Formation energy and shear modulus of crystals that contain copper

For 6 crystals that contain copper, the table gives formation energy and shear modulus. The values come from vdW-DF-C09 calculations that I run in SIESTA 5.4.2.

```
crystal,formation energy (eV/atom),shear modulus (GPa)
TaCuO3 (R-3c),-2.234,71
Zn3CuO4 (Pm-3m),-1.490,77
ZnCu3O4 (Pm-3m),-0.990,60
LaCu (CsCl type),0.002,13
In4CuAg (I422),0.016,25
InCu2Ag (F-43m),0.088,20
```

On the whole, the formation energy falls as the shear modulus rises: where the shear modulus is higher, the formation energy tends to be lower. Compare Zn3CuO4 with TaCuO3. The shear modulus is 77 GPa for Zn3CuO4 and 71 GPa for TaCuO3. The formation energy is -1.490 eV/atom and -2.234 eV/atom. So Zn3CuO4 has the higher shear modulus and yet the higher formation energy. The formation energy is highest for InCu2Ag, at 0.088 eV/atom, and lowest for TaCuO3, at -2.234 eV/atom. The mean formation energy is -1.571 eV/atom among the crystals that contain oxygen (there are 3) and 0.035 eV/atom among the others.